The table lists longitudinal speed of sound and Young's modulus for 12 crystals of four elements, calculated with PET-MAD-S 1.6 in UPET.

```
crystal              longitudinal speed of sound (km/s)  Young's modulus (GPa)
Ti2Nb2C3N (I4/mmm)                                8.745                 435.74
Zr2HfTiN4 (C2/m)                                  6.831                 332.37
Zr4HfV2N7 (Cm)                                    7.026                 314.12
Sc2Ga2InN5 (R-3m)                                 7.558                 283.06
LuAl2GaS6 (R3)                                    5.638                  90.38
GaIn3SbP3 (Pm)                                    4.469                  75.81
AlGaCuSe4 (I-4)                                   3.725                  48.98
K2Ge2SbP (P3m1)                                   3.972                  47.14
GeSnTeSe (Cm)                                     2.996                  44.15
LiAg3Pd2H4 (Amm2)                                 3.403                  43.59
Na2SrCdSb2 (Pmc2_1)                               3.323                  39.89
ZnGaCuSb2 (Pmmm)                                  3.320                  31.31
```

The longitudinal speed of sound is highest for Ti2Nb2C3N (8.745 km/s) and lowest for GeSnTeSe (2.996 km/s). Where the longitudinal speed of sound is higher, the Young's modulus is mostly higher as well. The tendency does not hold in every case. Compare Sc2Ga2InN5 and Zr2HfTiN4: the former has the higher longitudinal speed of sound (7.558 km/s against 6.831 km/s), but its Young's modulus is lower (283.06 GPa against 332.37 GPa).